### Hydrogen interstitials and their maximum shift of a host atom, defect formation energy and maximum gap near the Fermi level

Calculations with PBEsol in the unnamed plane-wave code gave the maximum shift of a host atom, defect formation energy and maximum gap near the Fermi level of 9 hydrogen interstitials. The table shows the results.

| crystal | crystal structure | defect | max. shift of a host atom (Å) | defect formation energy (eV) | max. gap near the Fermi level (eV) |
|---|---|---|---|---|---|
| ZnTe | zinc blende | H interstitial, cell of 33 atoms | 1.00 | 2.05 | 1.370 |
| Zn5Te3S2 | R3m | H interstitial, cell of 31 atoms | 0.54 | 1.44 | 0.584 |
| AlGa2N3 | P6_3mc | H interstitial, cell of 49 atoms | 0.48 | 2.96 | 2.273 |
| Al2O3 | R-3 | H interstitial, cell of 71 atoms | 0.34 | 4.04 | 5.689 |
| Ba2TaGaO6 | P4/mmm | H interstitial, cell of 31 atoms | 0.27 | 0.93 | 1.874 |
| Gd2O3 | P-3m1 | H interstitial, cell of 31 atoms | 0.20 | 1.88 | 2.988 |
| AlInCu2O4 | C2/m | H interstitial, −0.5% biaxial strain in the (001) plane, cell of 33 atoms | 0.16 | 0.68 | 0.505 |
| ZrO2 | Pca2_1 | H interstitial, cell of 25 atoms | 0.14 | 2.09 | 3.829 |
| AlN | wurtzite | H interstitial, cell of 49 atoms | 0.04 | 2.67 | 2.193 |

Knowing the maximum shift of a host atom of a crystal here says little about its maximum gap near the Fermi level. The energies are for neutral defects. Atoms are taken from or given to the pure elements.